This table covers 7 crystals that contain indium. For each one it gives the longitudinal speed of sound, Young's modulus, Debye temperature and band gap. We calculated these with r2SCAN, using VASP.

\begin{tabular}{lrrrrr}
\hline
crystal & structure & longitudinal speed of sound (km/s) & Young's modulus (GPa) & elastic Debye temperature (K) & band gap (eV) \\
\hline
InS & rock salt & 3.9 & 31.53 & 171 & 0.0 \\
InAg3 & Cu3Au type & 3.5 & 65.75 & 197 & 0.0 \\
LaIn3 & Cu3Au type & 3.6 & 78.41 & 226 & 0.0 \\
Al2In2SbAs3 & Pm & 4.7 & 84.98 & 291 & 0.8 \\
AlIn4P5 & I-4m2 & 5.3 & 95.80 & 335 & 1.5 \\
Ga2InP3 & I-4m2 & 5.7 & 117.43 & 386 & 1.6 \\
Sc4InN5 & Immm & 8.9 & 361.49 & 776 & 1.0 \\
\hline
\end{tabular}

In most cases, a larger band gap goes with a higher longitudinal speed of sound. There may be exceptions. The trend does not hold for AlIn4P5 and Sc4InN5. AlIn4P5 has a band gap of 1.5 eV and Sc4InN5 one of 1.0 eV. Still, the longitudinal speed of sound of AlIn4P5 is lower: 5.3 km/s against 8.9 km/s.